Table: maximum zone-centre phonon frequencies without LO shift of crystals of four elements

Below are 8 crystals of four elements. Their maximum zone-centre phonon frequencies without LO shift come from calculations with MACE-MPA-0, run in MACE 0.3.16. One column needs no calculation at all. The mean atomic mass comes straight from the chemical formula.

| crystal | structure | mean atomic mass (u) | max. phonon at Γ, no LO shift (cm⁻¹) |
|---|---|---|---|
| Nb3Ga2Fe3C2 | P-4m2 | 61 | 686.67 |
| ZrHfGe2O8 | I-4 | 45 | 728.91 |
| In3CuAg2Au9 | P3m1 | 160 | 172.38 |
| Ti3Al4Co3Cu2 | C222 | 46 | 421.32 |
| ZrGa2PbO6 | R32 | 53 | 673.50 |
| Al3NiCuRu3 | Amm2 | 63 | 332.95 |
| MgTi6AlC2 | P4/mmm | 36 | 546.86 |
| CaCdSn6S8 | P-42m | 70 | 250.02 |

For most crystals here, the mean atomic mass and the maximum zone-centre phonon frequency without LO shift change in opposite directions. A higher mean atomic mass usually comes with a lower maximum zone-centre phonon frequency without LO shift. Not every pair fits. Compare Nb3Ga2Fe3C2 (mean atomic mass 61 u, maximum zone-centre phonon frequency without LO shift 686.67 cm⁻¹) with Ti3Al4Co3Cu2 (mean atomic mass 46 u, maximum zone-centre phonon frequency without LO shift 421.32 cm⁻¹). The mean atomic mass is higher for Nb3Ga2Fe3C2, and yet the maximum zone-centre phonon frequency without LO shift is higher. Of all the crystals here, ZrHfGe2O8 has the highest maximum zone-centre phonon frequency without LO shift, with 728.91 cm⁻¹. The lowest maximum zone-centre phonon frequency without LO shift is found for In3CuAg2Au9, with 172.38 cm⁻¹. For the maximum zone-centre phonon frequency without LO shift, a mean of 308.88 cm⁻¹ holds for the 3 crystals that contain copper, and a mean of 577.19 cm⁻¹ for the others.

These results come from calculations alone. They do not show that all of the crystals can be made, and some have only ever existed on paper.